The table lists the effective electron mass and refractive index of 6 crystals of three elements, calculated with PBEsol in VASP. The calculations used structures relaxed at the PBE level. The mean atomic masses listed are formula-based values, not calculation results.

| crystal | electron mass (mₑ) | mean atomic mass (u) | long-wavelength refractive index |
|---|---|---|---|
| Al4AsP3 (Amm2) | 0.303 | 34.5 | 2.95 |
| SiGe5N8 (I-4) | 0.237 | 35.9 | 2.38 |
| Sr3CdF8 (Pm-3m) | 0.576 | 43.9 | 1.55 |
| BaSr3F8 (Pm-3m) | 0.512 | 46.0 | 1.51 |
| ScInN2 (R-3m) | 0.692 | 46.9 | 3.06 |
| SrPbCl4 (R-3m) | 0.756 | 72.8 | 1.94 |

The refractive index of ScInN2, 3.06, is the maximum of the set. The minimum, 1.51, belongs to BaSr3F8. Mean atomic mass and refractive index show no systematic correlation here.

Averaged over the 3 crystals that contain strontium, the refractive index is 1.67. The other crystals average 2.80. For BaSr3F8 and ScInN2, mean atomic mass agrees closely (46.0 u against 46.9 u), but refractive index does not (1.51 against 3.06).